Computed density, maximum atomic spin moment and lattice parameter a of crystals of space group P6/mmm that contain silver

The table lists the density, maximum atomic spin moment and lattice parameter a of 7 crystals of space group P6/mmm that contain silver, calculated with PBEsol in VASP.

| crystal | density (g/cm³) | max. spin moment of an atom (μB) | a (Å) |
|---|---|---|---|
| LuCo3Ag2 | 10.3 | 1.502 | 4.926 |
| TmCo3Ag2 | 10.0 | 1.565 | 4.986 |
| EuCo3Ag2 | 9.4 | 6.351 | 5.053 |
| AgRu3Si2 | 8.5 | 0.586 | 5.366 |
| LaMn2Ag3 | 8.3 | 3.560 | 5.491 |
| EuAg5 | 9.4 | 6.592 | 5.535 |
| GdAg3Si2 | 8.1 | 6.868 | 5.574 |

The lattice parameter a is largest for GdAg3Si2 (5.574 Å) and smallest for LuCo3Ag2 (4.926 Å). The density tends to be lower where the lattice parameter a is larger.

Counterexample: EuAg5 and AgRu3Si2. Lattice parameter a: 5.535 Å and 5.366 Å. Density: 9.4 g/cm³ and 8.5 g/cm³. So EuAg5 has the larger lattice parameter a and yet the higher density. The 3 crystals that contain cobalt have a mean lattice parameter a of 4.988 Å, the others one of 5.492 Å.